**Computed maximum zone-centre phonon frequency without LO shift and lattice parameter a for crystals of space group I-4m2**

We calculate the maximum zone-centre phonon frequency without LO shift and lattice parameter a of 18 crystals of space group I-4m2 with r2SCAN, using VASP, and collect the results in the table below.

```
crystal     max. phonon at Γ, no LO shift (cm⁻¹)   a (Å)
Hg5Te3Se2                                    152  4.5666
In3Sb2As                                     196  4.5386
Hg3TeS2                                      245  4.3764
Cd3Se2S                                      258  4.2830
In3As2P                                      303  4.2741
Ga3Sb2As                                     244  4.2352
Ga2InSbAs2                                   242  4.2233
Al3Sb2P                                      389  4.2029
Si2Pb                                        420  4.1693
Al2BSb3                                      508  4.1279
Ga2InSbP2                                    338  4.1170
Al2InAs3                                     378  4.1105
AlIn4P5                                      414  4.1104
Al2InP3                                      440  3.9656
Al2GaAs2P                                    423  3.9652
SiGe2                                        408  3.9539
Al3AsN2                                      640  3.4317
B3AsP2                                       793  3.2634
```

The highest maximum zone-centre phonon frequency without LO shift belongs to B3AsP2, with 793 cm⁻¹. At the other end, the maximum zone-centre phonon frequency without LO shift of Hg5Te3Se2 is lowest, with 152 cm⁻¹. Crystals with a larger lattice parameter a tend to have a lower maximum zone-centre phonon frequency without LO shift, although the trend is not strict. Al2BSb3 departs from this trend: its lattice parameter a is larger than that of SiGe2 (4.1279 Å against 3.9539 Å), yet its maximum zone-centre phonon frequency without LO shift is higher (508 cm⁻¹ against 408 cm⁻¹).